Fermi velocity and density of states near the Fermi level of crystals that contain cadmium

This table contains 11 crystals that contain cadmium with their Fermi velocity and density of states near the Fermi level, calculated with LAK in VASP 6.6.1. Structure relaxation was carried out with PBEsol prior to the calculations reported here. Mean atomic mass is derived from the formula, not from the calculations.

| crystal | structure | mean Fermi velocity (×10⁵ m/s) | DOS within 0.2 eV of the Fermi level (states/eV per atom) | mean atomic mass (u) |
|---|---|---|---|---|
| ZnCd2Pt | P4/mmm | 10.54 | 0.3 | 121.32 |
| SrCdSn2 | Amm2 | 7.43 | 0.4 | 109.36 |
| HgCdTe2 | P4/mmm | 7.03 | 0.4 | 142.05 |
| CdTe | rock salt | 5.17 | 0.3 | 120.00 |
| ZnCdTe2 | P4/mmm | 4.94 | 0.4 | 108.25 |
| Cd2BiBr | P3m1 | 4.41 | 0.2 | 128.43 |
| CdSnAsN | R3m | 4.18 | 0.4 | 80.01 |
| CdCuO2 | P4/mmm | 3.66 | 0.5 | 51.99 |
| CdAgO2 | R-3m | 3.39 | 0.8 | 63.07 |
| CdSnAsP | R3m | 3.30 | 0.2 | 84.25 |
| Ti2Cd | I4/mmm | 3.04 | 0.5 | 69.38 |

The highest Fermi velocity in the table is that of ZnCd2Pt (10.54 ×10⁵ m/s), the lowest that of Ti2Cd (3.04 ×10⁵ m/s). The data show a general tendency for mean atomic mass to increase as Fermi velocity increases. SrCdSn2 and Cd2BiBr do not follow this tendency. The Fermi velocity of SrCdSn2 is higher (7.43 ×10⁵ m/s vs. 4.41 ×10⁵ m/s), yet its mean atomic mass is lower than that of Cd2BiBr (109.36 u vs. 128.43 u).